Below you find the minimum direct gap, Young's modulus and effective electron mass for 18 crystals that contain beryllium. The numbers are calculated values. We used PBEsol in Quantum ESPRESSO 7.5.

```
crystal      structure  minimum direct gap (eV)  Young's modulus (GPa)  electron mass (mₑ)
BeO          rock salt                     8.76                 407.94                 0.4
BeCl2           P3_121                     6.52                  35.28                 0.4
BeH2            P3_121                     5.65                  59.37                 0.6
MgBe3O4             Pm                     5.49                 230.75                 0.5
BeS           wurtzite                     5.02                 159.73                 0.4
BeWO4            F-43m                     4.94                  76.52                 2.9
BeSe       zinc blende                     4.29                 131.85                 0.3
Zn2BeS3           Imm2                     2.88                 109.15                 0.2
Be2SeS           P-4m2                     2.53                 145.85                 0.3
Na2Be3S4         P-6m2                     2.33                  49.16                 0.6
Zn2BeSe2S         Imm2                     2.01                  93.45                 0.2
Be4Te3Se         P-4m2                     1.72                 106.52                 0.3
Be2TeSe          P-4m2                     1.68                 113.91                 0.3
Be2CdN2          P-3m1                     1.62                 191.39                 0.2
ZnBe2CdO4           Pm                     1.44                 164.74                 0.3
Be5CdSe6          P3m1                     1.42                 102.00                 0.3
BeHgS2             R3m                     0.78                  75.86                 0.1
BeHgS2            P3m1                     0.71                  77.70                 0.1
```

The highest Young's modulus belongs to BeO (407.94 GPa). The lowest Young's modulus belongs to BeCl2 (35.28 GPa). The Young's modulus and the minimum direct gap do not follow each other in any clear way in this set. A similar Young's modulus does not mean a similar minimum direct gap. BeWO4 and BeHgS2 (R3m) show this: 76.52 GPa and 75.86 GPa for the Young's modulus, but 4.94 eV and 0.78 eV for the minimum direct gap.